VASP calculations at the PBE+D3(BJ) level gave the refractive index and elastic constant C33 of 10 crystals that contain tin shown in the table. The mean atomic mass is not a result of the calculations. It follows directly from the chemical formula.

| crystal | long-wavelength refractive index | C33 (GPa) | mean atomic mass (u) |
|---|---|---|---|
| MgSnO2 (I4mm) | 2.07 | 89 | 43.75 |
| SnO2 (P6_3mc) | 2.05 | 37 | 50.24 |
| ZnSnO2 (P4mm) | 2.48 | 20 | 54.02 |
| ZrSnS4 (P-3m1) | 2.99 | 38 | 56.36 |
| MgSn2PbO4 (I4mm) | 2.50 | 28 | 66.62 |
| HfSnS4 (P-3m1) | 2.87 | 37 | 70.91 |
| PtSnS4 (P-3m1) | 3.47 | 31 | 73.67 |
| ZnSnBr6 (R3) | 2.11 | 21 | 82.94 |
| CdSnBr6 (R3) | 2.07 | 19 | 88.82 |
| Sn2I3Br (P3m1) | 2.55 | 18 | 116.34 |

The elastic constant C33 is highest for MgSnO2 (89 GPa) and lowest for Sn2I3Br (18 GPa). Crystals with a higher mean atomic mass mostly have a lower elastic constant C33. This does not hold for HfSnS4 and ZnSnO2: HfSnS4 has the higher mean atomic mass of the two, 70.91 u compared with 54.02 u, while its elastic constant C33 of 37 GPa is higher than the 20 GPa of ZnSnO2. Of the crystals in the table, 3 contain bromine. Their mean elastic constant C33 is 19 GPa, while that of the others is 40 GPa.